Crystals of space group P6_3/mmc compared by Debye temperature, linear thermal expansion coefficient at 300 K and lattice thermal conductivity at 300 K

The following table gathers the Debye temperature, linear thermal expansion coefficient at 300 K and lattice thermal conductivity at 300 K of 10 crystals of space group P6_3/mmc. All values come from calculations with PBEsol, carried out in VASP.

| crystal | elastic Debye temperature (K) | linear thermal expansion at 300 K (×10⁻⁶/K) | lattice thermal conductivity at 300 K (W/(m K)) |
|---|---|---|---|
| GaCuO2 | 473 | 6.7 | 26.4 |
| Ge | 343 | 5.8 | 41.8 |
| LiNbS2 | 499 | 12.0 | 15.3 |
| LiNbO2 | 679 | 11.0 | 22.4 |
| KZnAs | 284 | 20.7 | 3.2 |
| InCuO2 | 336 | 3.7 | 25.7 |
| C | 2240 | 1.0 | 1830.7 |
| NaNbS2 | 447 | 11.2 | 14.0 |
| ScN | 616 | 5.5 | 74.2 |
| NaNbSe2 | 334 | 12.7 | 8.8 |

On the whole, crystals with a higher lattice thermal conductivity at 300 K tend to have a smaller linear thermal expansion coefficient at 300 K, although the trend is not without exceptions. Ge is one case that doesn't fit. Its lattice thermal conductivity at 300 K of 41.8 W/(m K) is higher than the 25.7 W/(m K) of InCuO2. Its linear thermal expansion coefficient at 300 K of 5.8 ×10⁻⁶/K is larger than the 3.7 ×10⁻⁶/K of InCuO2. The lattice thermal conductivity at 300 K ranges from 3.2 W/(m K) for KZnAs up to 1830.7 W/(m K) for C.